**Calculated mean nearest-neighbour distance, effective electron mass, density and band gap for crystals that contain tin**

The following data cover 12 crystals that contain tin. For each, the table gives the mean nearest-neighbour distance, effective electron mass, density and band gap, calculated with PBEsol in VASP.

| crystal | structure | mean nearest-neighbour distance (Å) | electron mass (mₑ) | density (g/cm³) | band gap (eV) |
|---|---|---|---|---|---|
| BaSnPbO4 | Cmc2_1 | 2.172 | 0.489 | 7.9 | 2.7 |
| Ti2SnPb3O9 | Cmm2 | 2.030 | 0.784 | 8.4 | 2.2 |
| Si3SnC4 | Amm2 | 1.915 | 0.291 | 4.5 | 0.8 |
| ZrGe3Sn2O9 | Cmmm | 2.033 | 0.602 | 5.7 | 1.6 |
| HfSiGeSnO8 | C2 | 1.730 | 0.736 | 3.8 | 3.4 |
| CaHf2SnO6 | Amm2 | 2.101 | 0.772 | 7.6 | 2.7 |
| MgSn3O4 | P2_1/m | 2.110 | 0.347 | 6.0 | 0.4 |
| Hf3SnO8 | Pmm2 | 2.038 | 0.449 | 9.8 | 2.7 |
| LaTaSn2O6 | C2/m | 2.080 | 0.408 | 7.1 | 1.5 |
| Sr2ZrSnO6 | Pmm2 | 2.187 | 0.321 | 5.8 | 2.6 |
| SnPbCl2O | Pmmn | 2.485 | 0.351 | 6.1 | 1.6 |
| ZnSnAsP | I2_12_12_1 | 2.429 | 0.027 | 5.1 | 0.3 |

Among these crystals the band gap is largest for HfSiGeSnO8 and smallest for ZnSnAsP, with values of 3.4 eV and 0.3 eV. As a rule, crystals with a larger effective electron mass also have a larger band gap, though the tendency is not strict. Compare Ti2SnPb3O9 with BaSnPbO4: the effective electron mass of Ti2SnPb3O9 is larger (0.784 mₑ against 0.489 mₑ), while its band gap is smaller (2.2 eV against 2.7 eV). This runs against the tendency. For the 3 crystals that contain hafnium, the mean band gap comes to 2.9 eV. The remaining crystals give a mean of 1.5 eV.